**Calculated surface energy and mean nearest-neighbour distance for films that contain silicon**

Below are the surface energy and mean nearest-neighbour distance of 9 films that contain silicon. We calculated them with MACE-MPA-0, using MACE.

| crystal | crystal structure | film | surface energy (J/m²) | mean nearest-neighbour distance (Å) |
|---|---|---|---|---|
| SiGeO4(010) | P2_1/c | 10.9 Å | 0.948 | 1.7824 |
| SiO2(100) | rutile | 12.7 Å | 0.960 | 1.7599 |
| CoPtSiGe(001) | P2_1 | 16.5 Å | 0.976 | 2.3684 |
| Ni2Si(111) | antifluorite | 6.1 Å | 1.403 | 2.2552 |
| NiPtSi(110) | half-Heusler | 9.7 Å | 1.481 | 2.3625 |
| Co3Si2(11-20) | P-6m2 | 7.5 Å | 1.802 | 2.2767 |
| TiNbSi4(110) | F222 | 4.1 Å | 1.871 | 2.5156 |
| VWSi4(010) | Cmmm | 15.6 Å | 1.879 | 2.5406 |
| RuSi(001) | P2_13 | 21.3 Å | 2.039 | 2.4200 |

- Crystals with a higher surface energy tend to have a larger mean nearest-neighbour distance as well. The rule is not strict.
- Co3Si2(11-20) is an exception. Its surface energy is higher than that of CoPtSiGe(001) (1.802 J/m² against 0.976 J/m²). Yet its mean nearest-neighbour distance is smaller: 2.2767 Å against 2.3684 Å.
- A near match in surface energy (0.960 J/m² for SiO2(100), 0.976 J/m² for CoPtSiGe(001)) does not mean a near match in mean nearest-neighbour distance. Here it is 1.7599 Å against 2.3684 Å.